This table covers 13 crystals of space group I-4m2. It shows the elastic constant C33, mean nearest-neighbour distance, elastic constant C13 and Young's modulus of each. The values were computed with PBE, using the unnamed code.

| crystal | C33 (GPa) | mean nearest-neighbour distance (Å) | C13 (GPa) | Young's modulus (GPa) |
|---|---|---|---|---|
| Si4SnC5 | 332 | 1.934 | 119.41 | 363.1 |
| HfTiSi2O8 | 434 | 1.710 | 149.83 | 262.8 |
| LuNbGe2O8 | 415 | 1.833 | 121.99 | 207.6 |
| Si9C | 172 | 2.257 | 63.87 | 162.7 |
| Ga3As2P | 108 | 2.443 | 45.05 | 108.0 |
| Al3As2P | 110 | 2.438 | 52.77 | 105.9 |
| GaIn4As5 | 75 | 2.630 | 38.19 | 68.7 |
| In3As2P | 75 | 2.636 | 39.92 | 68.5 |
| LaSiGe | 101 | 2.714 | 55.13 | 66.8 |
| In3Sb2As | 58 | 2.790 | 30.65 | 52.5 |
| GePb3C2 | 64 | 2.435 | 46.10 | 49.8 |
| KGaF4 | 25 | 1.977 | 8.30 | 19.6 |
| CsGaF4 | 16 | 2.023 | 7.13 | 11.2 |

- The highest Young's modulus belongs to Si4SnC5, with 363.1 GPa. The lowest belongs to CsGaF4, with 11.2 GPa.
- Crystals with a higher elastic constant C33 mostly have a higher Young's modulus as well. This is a tendency, not a strict rule.
- An exception: LaSiGe has an elastic constant C33 of 101 GPa, above the 75 GPa of GaIn4As5. Its Young's modulus, 66.8 GPa, is lower than the 68.7 GPa of GaIn4As5.